Below are 9 crystals of four elements with their bulk modulus, formation energy, transverse speed of sound and mean nearest-neighbour distance. All values come from SevenNet-0 calculations run in SevenNet.

```
crystal      structure  bulk modulus (GPa)  formation energy (eV/atom)  transverse speed of sound (km/s)  mean nearest-neighbour distance (Å)
ZrTiNbN3          Imm2              282.49                       -1.48                               3.7                               2.1957
Zn3Ga2GeO8          Cm              158.58                       -1.61                               2.9                               1.9487
MgSiSnO5          Amm2              158.12                       -2.18                               3.8                               1.8851
SrCaSn2O6       P4/mmm              142.84                       -2.17                               3.7                               2.2090
SiPbB2O6           R-3              126.55                       -2.26                               3.2                               1.5488
Zn2Cd2SeS3         R3m               57.46                       -0.68                               2.0                               2.4594
Mg2Cd2TeSe3       P3m1               41.73                       -0.86                               1.7                               2.6477
In4CdSb4S          R3m               36.61                       -0.20                               1.5                               2.7737
ZnCdSi2Bi4         I-4               34.86                        0.31                               0.9                               2.7641
```

The highest bulk modulus in the table belongs to ZrTiNbN3 (282.49 GPa), the lowest to ZnCdSi2Bi4 (34.86 GPa). The transverse speed of sound and the bulk modulus tend to rise together: where the transverse speed of sound is higher, the bulk modulus is usually higher.

SrCaSn2O6 goes against this tendency. Its transverse speed of sound is higher than that of Zn3Ga2GeO8 (3.7 km/s against 2.9 km/s), yet its bulk modulus is lower (142.84 GPa against 158.58 GPa). Among the 4 crystals that contain cadmium, the bulk modulus averages 42.66 GPa. The other crystals average 173.72 GPa.